## Calculated bulk modulus, density, shear modulus and mean nearest-neighbour distance of crystals of space group Amm2

Below are calculated values of bulk modulus, density, shear modulus and mean nearest-neighbour distance for 14 crystals of space group Amm2. All calculations used MACE-MPA-0 in MACE.

```
crystal          bulk modulus (GPa)  density (g/cm³)  shear modulus (GPa)  mean nearest-neighbour distance (Å)
CuAg6Pt7                     140.61             15.2                 47.6                                2.779
Ta6CN5                       298.16             14.2                 93.5                                2.068
PtWMoSi3                     234.22             10.8                 77.4                                2.587
TiTaNb2Ru4                   216.26             10.8                 77.2                                2.681
Ni2Pd4Si3                    169.04              8.7                 57.7                                2.381
BaSrTa2O6                    120.75              8.2                 53.6                                2.192
Eu2Rh4Si3As                   92.81              8.2                 56.1                                2.550
Al7Co4CuRh2                  183.20              6.6                 89.5                                2.484
TaSbO5                       182.64              6.4                 78.6                                1.947
BaSrCu2Ge6                    53.72              6.1                 20.5                                2.698
Sc5HfFeSb2                    76.93              6.0                 41.4                                2.799
Ga2In2Sb3As                   45.43              5.4                 21.2                                2.659
Al2Ga2In4Sb3As5               51.19              5.0                 23.0                                2.591
Al2Ga2As3P                    77.53              4.1                 37.0                                2.434
```

The density is highest for CuAg6Pt7, at 15.2 g/cm³, and lowest for Al2Ga2As3P, at 4.1 g/cm³. Crystals with a higher density mostly have a higher bulk modulus as well. The tendency does not hold for CuAg6Pt7 and Al7Co4CuRh2. Although CuAg6Pt7 has the higher density, 15.2 g/cm³ against 6.6 g/cm³, its bulk modulus of 140.61 GPa is lower than the 183.20 GPa of Al7Co4CuRh2. For the 3 crystals that contain gallium, the mean density is 4.8 g/cm³, compared with 9.2 g/cm³ for the others.